Exercise on sheets that contain platinum: band gap and ionisation energy

The table below lists the band gap and ionisation energy of 7 sheets that contain platinum, all calculated with HSE06@PBE in GPAW. Keep in mind that the geometries come from an r2SCAN+D3(BJ) relaxation carried out beforehand.

| crystal | form | band gap (eV) | ionisation energy (eV) |
|---|---|---|---|
| PtO2 | 3 layers | 2.96 | 8.031 |
| PtSn2S6 | single layer | 2.32 | 6.926 |
| HfPt2S6 | 2 layers | 2.23 | 6.736 |
| PtSnS4 | single layer | 2.06 | 6.699 |
| HfPtS4 | single layer | 1.61 | 6.553 |
| Pt2SnSe4S2 | 2 layers | 1.93 | 6.256 |
| PtSnSe2S2 | 3 layers | 1.60 | 6.221 |

The ionisation energy is highest for PtO2, at 8.031 eV, and lowest for PtSnSe2S2, at 6.221 eV. In most cases, the crystal with the larger band gap also has the higher ionisation energy. Pt2SnSe4S2 and HfPtS4 go against this. The band gap is larger for Pt2SnSe4S2 (1.93 eV) than for HfPtS4 (1.61 eV), whereas the ionisation energy of Pt2SnSe4S2, 6.256 eV, is lower than that of HfPtS4, 6.553 eV. Among the crystals that contain tin, 4 in number, the ionisation energy averages 6.526 eV. The other crystals average 7.107 eV.